This table covers 6 crystals of space group P4mm. The columns give density of states near the Fermi level, degree of spin polarisation near the Fermi level and maximum atomic spin moment, calculated with LDA using SIESTA 5.4.2. Before these calculations, the structures had been relaxed with PBEsol.

| crystal | DOS within 0.2 eV of the Fermi level (states/eV per atom) | degree of spin polarisation (%) | max. spin moment of an atom (μB) |
|---|---|---|---|
| HfTiAg3 | 0.55 | 3.19 | 0.47 |
| Ni3PdPt4 | 1.72 | 31.94 | 0.60 |
| CoNiCu3Pt | 1.11 | 60.06 | 1.65 |
| FeNi3Pt4 | 1.28 | 36.22 | 2.91 |
| MnNi3Pt4 | 1.53 | 11.08 | 3.23 |
| MnFeNiPd | 0.82 | 46.10 | 3.44 |

In these data, the maximum atomic spin moment does not follow the density of states near the Fermi level in any clear way. Of all entries, Ni3PdPt4 has the highest density of states near the Fermi level (1.72 states/eV per atom). HfTiAg3 has the lowest (0.55 states/eV per atom).